Density of states near the Fermi level, maximum atomic spin moment and degree of spin polarisation near the Fermi level of crystals of space group Cmmm

Using SIESTA with WC, density of states near the Fermi level, maximum atomic spin moment and degree of spin polarisation near the Fermi level were calculated for 11 crystals of space group Cmmm. The table gives the results. Relaxation of the structures was done separately, with PBE, before the runs listed here. The mean atomic mass is not a calculated result. It follows directly from the formula.

```
crystal     DOS within 0.2 eV of the Fermi level (states/eV per atom)  mean atomic mass (u)  max. spin moment of an atom (μB)  degree of spin polarisation (%)
NiCuF4                                                           0.80                 33.04                             1.620                              6.4
TiRuO4                                                           0.58                 35.49                             0.782                             36.2
VWO4                                                             0.46                 49.80                             1.637                             56.6
MnFe3                                                            0.98                 55.62                             2.314                             46.1
Fe3Co2Ni                                                         0.96                 57.35                             2.822                             69.7
Al2CoCuRu2                                                       0.83                 63.10                             1.183                             23.4
Fe3Pd                                                            0.79                 68.49                             2.789                             57.1
Fe5NiPt2                                                         0.85                 91.01                             2.802                             59.8
Fe5Pt2Ru                                                         1.35                 96.31                             2.754                              9.1
CoNiPdPt                                                         1.23                104.78                             1.926                             62.9
Fe5Pt2Os                                                         1.25                107.45                             2.725                              4.3
```

The density of states near the Fermi level ranges from 0.46 states/eV per atom for VWO4 to 1.35 states/eV per atom for Fe5Pt2Ru. In general, mean atomic mass and density of states near the Fermi level go up together here, with a few departures. Compare Fe3Pd with MnFe3. The mean atomic mass of Fe3Pd is 68.49 u, that of MnFe3 55.62 u, and yet the density of states near the Fermi level of Fe3Pd (0.79 states/eV per atom) is lower than that of MnFe3 (0.98 states/eV per atom). Mean density of states near the Fermi level: 1.17 states/eV per atom for the 4 crystals that contain platinum, 0.77 states/eV per atom for all others.